We ran rMS-RPBEl calculations in VASP 6.6.1 on 6 crystals of three elements, and what you see in the table are the resulting band gap and effective electron mass. Before these calculations, the crystal structures had already been relaxed with HSE06. The mean atomic mass column is just worked out from the formula of each crystal.

```
crystal  structure  band gap (eV)  electron mass (mₑ)  mean atomic mass (u)
Mg4VO5        I4/m          1.075                 0.3                    23
VInO4       I4_1/a          1.973                 1.1                    38
ZrCoO3         R-3          1.518                 2.8                    40
ZrCdO3         R-3          3.460                 0.5                    50
SrSnO3      I4/mcm          2.218                 0.3                    51
ScInS2    P6_3/mmc          0.574                 0.4                    56
```

For band gap, the two ends are ZrCdO3 at 3.460 eV and ScInS2 at 0.574 eV. So here the effective electron mass doesn't follow the band gap in any obvious way.